### Crystals with the half-Heusler structure and their calculated elastic constant C12, Debye temperature, lattice parameter a and Poisson's ratio

The following values of elastic constant C12, Debye temperature, lattice parameter a and Poisson's ratio were obtained from LDA calculations in VASP for 12 crystals with the half-Heusler structure.

<table>
<tr><th>crystal</th><th>C12 (GPa)</th><th>elastic Debye temperature (K)</th><th>a (Å)</th><th>Poisson's ratio</th></tr>
<tr><td>CaLiBi</td><td>20.56</td><td>185.9</td><td>7.054</td><td>0.303</td></tr>
<tr><td>LiZnAs</td><td>40.07</td><td>400.0</td><td>5.810</td><td>0.211</td></tr>
<tr><td>LiZnP</td><td>42.57</td><td>522.6</td><td>5.611</td><td>0.193</td></tr>
<tr><td>MgCdGe</td><td>44.64</td><td>248.3</td><td>6.313</td><td>0.329</td></tr>
<tr><td>LiCdN</td><td>55.61</td><td>336.1</td><td>5.249</td><td>0.365</td></tr>
<tr><td>MgNiSb</td><td>64.70</td><td>363.2</td><td>5.959</td><td>0.279</td></tr>
<tr><td>ScNiSb</td><td>69.71</td><td>418.4</td><td>5.981</td><td>0.244</td></tr>
<tr><td>MgPtSb</td><td>86.09</td><td>250.0</td><td>6.235</td><td>0.341</td></tr>
<tr><td>HfRhBi</td><td>110.27</td><td>256.7</td><td>6.300</td><td>0.328</td></tr>
<tr><td>ZrPtSi</td><td>138.94</td><td>341.2</td><td>6.046</td><td>0.327</td></tr>
<tr><td>AlCuRh</td><td>157.87</td><td>139.1</td><td>5.575</td><td>0.478</td></tr>
<tr><td>HfRhP</td><td>163.08</td><td>322.8</td><td>5.861</td><td>0.353</td></tr>
</table>

The table shows a tendency for the Debye temperature to be lower in crystals whose Poisson's ratio is higher. One exception concerns LiCdN and CaLiBi. The Poisson's ratio is higher for LiCdN (0.365) than for CaLiBi (0.303), while the Debye temperature of LiCdN, at 336.1 K, is higher than that of CaLiBi, at 185.9 K. Of all crystals listed, AlCuRh has the highest Poisson's ratio (0.478), while LiZnP has the lowest (0.193). The 3 crystals that contain rhodium have a mean Poisson's ratio of 0.386, while the others have a mean of 0.288.